Table of band gap and maximum atomic spin moment for crystals of space group Fm-3m that contain fluorine

The band gap and maximum atomic spin moment of 6 crystals of space group Fm-3m that contain fluorine were obtained from PBE calculations run in GPAW 26.7.0, and the results are tabulated here. Structural relaxation had been done beforehand with PBEsol. The mean atomic mass was obtained from the formula of each crystal, not from the calculations.

```
crystal	mean atomic mass (u)	band gap (eV)	max. spin moment of an atom (μB)
K2AgRuF6	40.11	0.000	0.821
ZrNiF6	32.99	1.746	1.744
K3MoF6	32.72	1.470	2.454
ZrFeF6	32.63	0.000	3.608
ZrMnF6	32.52	2.336	4.474
K3CoF6	29.02	0.000	3.115
```

Where the maximum atomic spin moment was larger, the mean atomic mass was usually lower. One counterexample was ZrFeF6, whose maximum atomic spin moment of 3.608 μB was larger than that of K3CoF6, at 3.115 μB. Its mean atomic mass, 32.63 u, was nevertheless higher than the 29.02 u found for K3CoF6.

With PBE, calculated band gaps usually come out smaller than measured values.